For 8 point defects in crystals that contain sulfur, the table gives the change in volume per atom, substitution energy and distance to the site's neighbours. The calculations used PET-OMat-S+D3(BJ) as implemented in UPET.

\begin{tabular}{lrrrrr}
\hline
crystal & crystal structure & defect & change in volume (\%) & substitution energy (eV) & mean distance to neighbours (Å) \\
\hline
HfTiS4 & P-3m1 & Sc-doped, cell of 24 atoms & 1.71 & -0.48 & 2.542 \\
ZnCd2S3 & P3m1 & Mn-doped, cell of 24 atoms & 0.47 & 0.25 & 2.424 \\
W3MoSe6S2 & P3m1 & Cl-doped, cell of 36 atoms & 0.40 & 0.49 & 2.505 \\
Mo2SeS3 & C2/m & W-doped, cell of 24 atoms & 0.17 & 0.25 & 2.440 \\
GaIn3Se3S & P3m1 & Hg-doped, −1.6\% biaxial strain in the (0001) plane, cell of 32 atoms & -0.32 & 1.04 & 2.699 \\
SiS2 & CdI2 type & Fe-doped, cell of 27 atoms & -0.39 & 0.84 & 2.274 \\
Hg3TeS2 & P3m1 & Mn-doped, cell of 24 atoms & -1.93 & -0.63 & 2.495 \\
Sn2SeS3 & P3m1 & Al-doped, cell of 24 atoms & -2.71 & -0.67 & 2.479 \\
\hline
\end{tabular}

No clear relation between the substitution energy and the change in volume per atom is apparent in these data. The substitution energy ranges from −0.67 eV for Al-doped Sn2SeS3 to 1.04 eV for Hg-doped GaIn3Se3S.

The defects carry no charge. Their energies refer to atoms exchanged with the pure elements.